Computed maximum gap near the Fermi level, change in volume per atom and distance to the site's neighbours for a set of point defects in crystals that contain nitrogen

The following values of maximum gap near the Fermi level, change in volume per atom and distance to the site's neighbours for 14 point defects in crystals that contain nitrogen are calculated, not measured. The calculations used PBE as implemented in Quantum ESPRESSO 7.5.

<table>
<tr><th>crystal</th><th>crystal structure</th><th>defect</th><th>max. gap near the Fermi level (eV)</th><th>change in volume (%)</th><th>mean distance to neighbours (Å)</th></tr>
<tr><td>Al2GaN3</td><td>Pmmm</td><td>Pb-doped, cell of 48 atoms</td><td>1.272</td><td>4.07</td><td>2.2860</td></tr>
<tr><td>NbN</td><td>I4_1md</td><td>S-doped, cell of 36 atoms</td><td>0.269</td><td>2.39</td><td>2.3613</td></tr>
<tr><td>Sc4InN5</td><td>R-3m</td><td>20% O</td><td>0.858</td><td>-0.51</td><td>2.2966</td></tr>
<tr><td>Y2Si3N4O3</td><td>P-42_1m</td><td>Al-doped, cell of 48 atoms</td><td>2.994</td><td>1.27</td><td>1.8682</td></tr>
<tr><td>Ge3N4</td><td>P6_3/m</td><td>Bi-doped, cell of 28 atoms</td><td>0.597</td><td>4.24</td><td>2.1590</td></tr>
<tr><td>Sc3InN4</td><td>Fmmm</td><td>C-doped, cell of 32 atoms</td><td>0.497</td><td>0.70</td><td>2.2940</td></tr>
<tr><td>Al3GaP2N2</td><td>Pm</td><td>Sb-doped, cell of 32 atoms</td><td>0.217</td><td>2.39</td><td>2.5423</td></tr>
<tr><td>Si3N4</td><td>I-43d</td><td>16.7% Sb</td><td>1.670</td><td>11.64</td><td>2.0561</td></tr>
<tr><td>ScAlGa2N4</td><td>P3m1</td><td>Zr-doped, cell of 32 atoms</td><td>2.269</td><td>0.85</td><td>2.0709</td></tr>
<tr><td>Sc5In3N8</td><td>Cm</td><td>Cd-doped, cell of 32 atoms</td><td>1.048</td><td>0.39</td><td>2.3961</td></tr>
<tr><td>Sc5In2N7</td><td>R-3m</td><td>20% Ti</td><td>0.226</td><td>-2.48</td><td>2.1933</td></tr>
<tr><td>Si3GeSn2N8</td><td>Pm</td><td>6.25% C</td><td>0.824</td><td>1.13</td><td>1.9666</td></tr>
<tr><td>Sc3AlN4</td><td>R-3m</td><td>8.33% Cd</td><td>0.731</td><td>1.23</td><td>2.3529</td></tr>
<tr><td>BN</td><td>zinc blende</td><td>6.25% Zn</td><td>4.135</td><td>5.19</td><td>1.8494</td></tr>
</table>

As a rule, though not always, a larger maximum gap near the Fermi level comes with a smaller distance to the site's neighbours. Cd-doped Sc5In3N8 and Sc5In2N7 with 20% Ti run against this trend. The maximum gap near the Fermi level of Cd-doped Sc5In3N8 is larger (1.048 eV versus 0.226 eV), while its distance to the site's neighbours is larger (2.3961 Å versus 2.1933 Å). In terms of maximum gap near the Fermi level, BN with 6.25% Zn comes top with 4.135 eV and Sb-doped Al3GaP2N2 bottom with 0.217 eV.